**Mean nearest-neighbour distance and maximum atomic spin moment for crystals of space group P4/mmm**

Each row holds one of 7 crystals of space group P4/mmm. The columns give the mean nearest-neighbour distance and maximum atomic spin moment, calculated with PBEsol in VASP.

```
crystal	mean nearest-neighbour distance (Å)	max. spin moment of an atom (μB)
HfAlCo2	2.554	0.2
MnCoNi5Pd	2.455	3.5
Gd2TiAlO6	2.029	6.6
Mn2FeNi	2.434	2.8
Co2NiCu	2.432	1.7
Al2FeRu	2.515	0.9
MnFeCo5Pd	2.446	2.8
```

HfAlCo2 has the largest mean nearest-neighbour distance, with 2.554 Å. Gd2TiAlO6 has the smallest, with 2.029 Å. The maximum atomic spin moment mostly falls as the mean nearest-neighbour distance rises. Crystals with a larger mean nearest-neighbour distance usually show a smaller maximum atomic spin moment. MnCoNi5Pd and Co2NiCu go against this tendency. MnCoNi5Pd has the larger mean nearest-neighbour distance of the two (2.455 Å against 2.432 Å). Yet its maximum atomic spin moment is larger (3.5 μB against 1.7 μB).